Worked example: maximum atomic spin moment and density of states near the Fermi level of films that contain boron

The table below lists the maximum atomic spin moment and density of states near the Fermi level of 9 films that contain boron, all calculated with r2SCAN in VASP. Keep in mind that the geometries come from a PBEsol relaxation carried out beforehand.

```
crystal	crystal structure	film	max. spin moment of an atom (μB)	DOS within 0.2 eV of the Fermi level (states/eV per atom)
Mn2B(100)	I4/mcm	5.0 Å	3.45	0.472
MnB(001)	Pnma	4.1 Å	3.45	0.583
FeB4(001)	Pnnm	7.5 Å	1.19	0.204
FeB(110)	I4_1/amd	4.1 Å	2.29	0.545
Fe4B3(001)	C2/c	7.4 Å	2.71	0.509
FeNiB(110)	Fmmm	3.6 Å	2.92	0.661
FeNiB2(010)	P2_1/m	7.5 Å	2.15	0.461
AlFe2B2(100)	Cmmm	8.7 Å	1.93	0.486
CrB2(11-20)	P6/mmm	7.4 Å	1.68	0.457
```

Split the table into the 6 crystals that contain iron and the rest. The mean maximum atomic spin moment is 2.20 μB in the first group and 2.86 μB in the second. In most cases, the crystal with the higher density of states near the Fermi level also has the larger maximum atomic spin moment. The tendency does not hold for FeB(110) and Mn2B(100). The density of states near the Fermi level of FeB(110) is higher, 0.545 states/eV per atom against 0.472 states/eV per atom, but its maximum atomic spin moment, 2.29 μB, is smaller than that of Mn2B(100), 3.45 μB.